Films with (10-10) faces and their mean nearest-neighbour distance and surface energy

Here we collect the mean nearest-neighbour distance and surface energy of 9 films with (10-10) faces. The values come from calculations with PET-OMAD-S, run in UPET.

| crystal | crystal structure | film | mean nearest-neighbour distance (Å) | surface energy (J/m²) |
|---|---|---|---|---|
| MgZrN2(10-10) | R-3m | 5.6 Å | 2.008 | 3.02 |
| NaS(10-10) | P-62m | 17.5 Å | 2.475 | 0.47 |
| MoB2(10-10) | P6_3/mmc | 5.0 Å | 1.808 | 2.99 |
| LuF3(10-10) | P-3m1 | 13.4 Å | 2.176 | 0.31 |
| Ti3Ta3Cu2Ru4(10-10) | P-3m1 | 7.6 Å | 2.534 | 2.31 |
| SrLi4P2(10-10) | R-3m | 3.7 Å | 2.421 | 0.85 |
| Al2Ga3InSb6(10-10) | P31m | 6.6 Å | 2.643 | 0.51 |
| Zr2HfN3(10-10) | P-3m1 | 5.5 Å | 2.085 | 2.85 |
| TaMo3N4(10-10) | P-3m1 | 12.3 Å | 2.126 | 1.92 |

Crystals with a higher surface energy mostly have a smaller mean nearest-neighbour distance. Ti3Ta3Cu2Ru4(10-10) and LuF3(10-10) break the pattern. The surface energy is 2.31 J/m² for Ti3Ta3Cu2Ru4(10-10) and 0.31 J/m² for LuF3(10-10). The mean nearest-neighbour distance is 2.534 Å for Ti3Ta3Cu2Ru4(10-10) and 2.176 Å for LuF3(10-10), so that of Ti3Ta3Cu2Ru4(10-10) is larger. The mean nearest-neighbour distance ranges from 1.808 Å for MoB2(10-10) to 2.643 Å for Al2Ga3InSb6(10-10).